**Calculated longitudinal speed of sound, Poisson's ratio and transverse speed of sound of crystals that contain arsenic**

The following table lists 11 crystals that contain arsenic together with their longitudinal speed of sound, Poisson's ratio and transverse speed of sound, values that were obtained from PBEsol calculations carried out in VASP 6.6.1. The mean atomic mass listed in the table is not a result of the calculations but follows directly from the chemical formula.

| crystal | longitudinal speed of sound (km/s) | mean atomic mass (u) | Poisson's ratio | transverse speed of sound (km/s) |
|---|---|---|---|---|
| BSi2As (I-42d) | 7.812 | 35.5 | 0.2010 | 4.8 |
| Mg4AsBrCl4 (Amm2) | 4.195 | 39.4 | 0.3596 | 2.0 |
| RbMg4As2P (P4/mmm) | 4.154 | 45.4 | 0.2536 | 2.4 |
| Al7Sb2As4P (R3m) | 5.552 | 54.5 | 0.2714 | 3.1 |
| CdSiAsP (I2_12_12_1) | 5.165 | 61.6 | 0.2930 | 2.8 |
| CsSr2AsCl2 (P-6m2) | 3.392 | 75.7 | 0.2847 | 1.9 |
| Ga4Ag2As2Se3S (C2) | 4.209 | 76.1 | 0.3306 | 2.1 |
| Ga5Sb2As2P (R3m) | 4.585 | 77.3 | 0.2572 | 2.6 |
| In2AsP (Pmn2_1) | 4.324 | 83.9 | 0.2969 | 2.3 |
| ZnNiAs2Te2 (Pmn2_1) | 3.602 | 88.2 | 0.3497 | 1.7 |
| GaIn2Sb2As (I-4m2) | 3.841 | 103.0 | 0.2819 | 2.1 |

There is a general tendency for the longitudinal speed of sound to increase along with the transverse speed of sound: a higher transverse speed of sound usually goes together with a higher longitudinal speed of sound. The comparison between RbMg4As2P and Ga4Ag2As2Se3S does not fit this picture. The transverse speed of sound of RbMg4As2P is 2.4 km/s, higher than the 2.1 km/s of Ga4Ag2As2Se3S, but the longitudinal speed of sound of RbMg4As2P is lower, at 4.154 km/s compared with 4.209 km/s. Within this set, BSi2As has the highest transverse speed of sound, at 4.8 km/s, whereas ZnNiAs2Te2 has the lowest transverse speed of sound, at 1.7 km/s.